## Worked example: mean nearest-neighbour distance, maximum zone-centre phonon frequency without LO shift and minimum optical phonon frequency of crystals that contain titanium

Here the mean nearest-neighbour distance, maximum zone-centre phonon frequency without LO shift and minimum optical phonon frequency of 10 crystals that contain titanium are shown. Each value was calculated in UPET 0.3.1, with PET-OMat-S as the method.

<table>
<tr><th>crystal</th><th>mean nearest-neighbour distance (Å)</th><th>max. phonon at Γ, no LO shift (cm⁻¹)</th><th>min. optical phonon at Γ (cm⁻¹)</th></tr>
<tr><td>TiMoN (Imma)</td><td>2.0578</td><td>587.20</td><td>128.4</td></tr>
<tr><td>Ti2RuRe (Heusler)</td><td>2.6845</td><td>282.60</td><td>169.1</td></tr>
<tr><td>TiAl5Co (P4/mmm)</td><td>2.5315</td><td>368.37</td><td>176.4</td></tr>
<tr><td>ZrTi2Nb2N5 (Cm)</td><td>2.1268</td><td>607.95</td><td>74.0</td></tr>
<tr><td>TiVN2 (P4/mmm)</td><td>2.0951</td><td>539.73</td><td>158.1</td></tr>
<tr><td>Ti5Nb2N7 (C2/m)</td><td>2.1186</td><td>595.68</td><td>121.6</td></tr>
<tr><td>TiWN2 (P-6m2)</td><td>2.1608</td><td>619.77</td><td>217.1</td></tr>
<tr><td>TiTa3N2 (P3m1)</td><td>2.1651</td><td>561.53</td><td>52.7</td></tr>
<tr><td>ZrTiO4 (C2/m)</td><td>1.9234</td><td>827.12</td><td>105.4</td></tr>
<tr><td>Ti3Si3N8 (P-6)</td><td>1.7990</td><td>930.66</td><td>126.0</td></tr>
</table>

When the crystals are compared in pairs, the one with the larger mean nearest-neighbour distance usually has the lower maximum zone-centre phonon frequency without LO shift. The trend does not hold everywhere. Compared with TiMoN, TiWN2 has a larger mean nearest-neighbour distance (2.1608 Å against 2.0578 Å), but its maximum zone-centre phonon frequency without LO shift is higher (619.77 cm⁻¹ against 587.20 cm⁻¹). Of all crystals in the table, Ti2RuRe has the largest mean nearest-neighbour distance, 2.6845 Å, while Ti3Si3N8 has the smallest mean nearest-neighbour distance, 1.7990 Å.